Below are 9 crystals of the WC type. Their density and lattice parameter a were calculated using LDA as implemented in SIESTA. Unlike the other columns, the mean atomic mass comes straight from the formula rather than from the calculations.

```json
[
  {"crystal": "GeS", "mean atomic mass (u)": 52, "density (g/cm³)": 4.56, "a (Å)": 3.54},
  {"crystal": "CdS", "mean atomic mass (u)": 72, "density (g/cm³)": 6.05, "a (Å)": 3.69},
  {"crystal": "SnSb", "mean atomic mass (u)": 120, "density (g/cm³)": 7.54, "a (Å)": 3.31},
  {"crystal": "InN", "mean atomic mass (u)": 64, "density (g/cm³)": 8.25, "a (Å)": 3.21},
  {"crystal": "MoC", "mean atomic mass (u)": 54, "density (g/cm³)": 8.90, "a (Å)": 2.88},
  {"crystal": "CoCu", "mean atomic mass (u)": 61, "density (g/cm³)": 9.68, "a (Å)": 2.43},
  {"crystal": "FeRu", "mean atomic mass (u)": 78, "density (g/cm³)": 11.27, "a (Å)": 2.59},
  {"crystal": "LiIr", "mean atomic mass (u)": 100, "density (g/cm³)": 12.98, "a (Å)": 2.62},
  {"crystal": "RuRe", "mean atomic mass (u)": 144, "density (g/cm³)": 17.38, "a (Å)": 2.71}
]
```

The largest lattice parameter a belongs to CdS (3.69 Å), the smallest lattice parameter a to CoCu (2.43 Å). Crystals with a larger lattice parameter a tend to have a lower density. The tendency does not hold for RuRe against CoCu: the lattice parameter a is larger for RuRe (2.71 Å against 2.43 Å), whereas its density is higher (17.38 g/cm³ against 9.68 g/cm³). With LDA, volumes are generally slightly smaller than measured ones, so densities are slightly overestimated.